Crystals that contain magnesium: band gap and volume per atom

We calculate the band gap and volume per atom of 11 crystals that contain magnesium with LDA, using Quantum ESPRESSO 7.5, and collect the results below. LDA tends to give slightly smaller volumes than measured, and therefore slightly higher densities.

| crystal | structure | band gap (eV) | volume per atom (Å³) |
|---|---|---|---|
| MgCl2 | R-3m | 5.4 | 20.92 |
| MgZnF4 | Cmmm | 4.9 | 10.74 |
| Mg2ZnO3 | P-3m1 | 3.4 | 9.13 |
| MgTiSnO5 | Cmc2_1 | 3.1 | 11.91 |
| MgZnCdS3 | C222_1 | 2.0 | 21.34 |
| Ba2Mg4SbAs3 | Cm | 0.8 | 26.89 |
| MgHgSe2 | P3m1 | 0.2 | 26.65 |
| Mg2AgSb | Heusler | 0.0 | 20.09 |
| MgRh | CsCl type | 0.0 | 14.15 |
| MgAl3 | P6_3/mmc | 0.0 | 17.07 |
| MgAl | Pmma | 0.0 | 18.28 |

The table shows no clear relation between the volume per atom and the band gap. Averaged over the 3 crystals that contain zinc, the band gap is 3.4 eV. The other crystals average 1.2 eV.